For 7 crystals of three elements we calculated the densities of states near the Fermi level with PBE+D4 in CP2K 2026.2, and the results are gathered in the table below. The geometries were taken from an earlier relaxation with PBEsol. The mean atomic mass in the table was not calculated but simply worked out from each formula.

| crystal | mean atomic mass (u) | DOS within 0.2 eV of the Fermi level (states/eV per atom) |
|---|---|---|
| Mg4As2S (P4/mmm) | 40 | 0.375 |
| CaLaCd2 (Heusler) | 101 | 0.690 |
| CuAg2Sb (Pmn2_1) | 100 | 0.236 |
| Mg4As2Te (P4/mmm) | 54 | 0.434 |
| Mg4As2Se (P4/mmm) | 47 | 0.384 |
| Ca2GaSb (Amm2) | 68 | 0.643 |
| NaAuCl2 (Amm2) | 73 | 0.085 |

Looking at the density of states near the Fermi level, the values span from 0.085 states/eV per atom for NaAuCl2 to 0.690 states/eV per atom for CaLaCd2. Knowing the mean atomic mass of a crystal here does not tell you much about its density of states near the Fermi level, since the two are not related in any obvious way. A clean trend appears in the series Mg4As2S 0.375 states/eV per atom, Mg4As2Se 0.384 states/eV per atom, Mg4As2Te 0.434 states/eV per atom: as one element is exchanged for the next one down its group, the density of states near the Fermi level goes up at each step.